Computed band gap and effective hole mass across crystals that contain hafnium

Runs with r2SCAN in VASP give the band gap and effective hole mass of 8 crystals that contain hafnium shown below.

| crystal | band gap (eV) | hole mass (mₑ) |
|---|---|---|
| ZrHfSn2O8 (P-1) | 3.32 | 1.7 |
| HfSi3O8 (C2/m) | 4.12 | 1.5 |
| Y4Hf3SnO14 (R-3m) | 4.21 | 1.1 |
| Sr2HfPbO6 (Amm2) | 1.16 | 0.8 |
| ZrHfO4 (R-3m) | 3.98 | 0.7 |
| ZrHfPb2O6 (Imm2) | 3.13 | 0.6 |
| Hf2GeN4 (Imma) | 1.36 | 0.6 |
| ZrHfSe4 (Pc) | 1.00 | 0.3 |

- At the top in band gap stands Y4Hf3SnO14 with 4.21 eV, at the bottom ZrHfSe4 with 1.00 eV.
- Sorting by effective hole mass roughly sorts by band gap too: the larger the effective hole mass, the larger the band gap, on the whole.
- Exceptions exist, among them ZrHfSn2O8 and Y4Hf3SnO14. The effective hole mass of ZrHfSn2O8 is larger (1.7 mₑ versus 1.1 mₑ), while its band gap is smaller (3.32 eV versus 4.21 eV).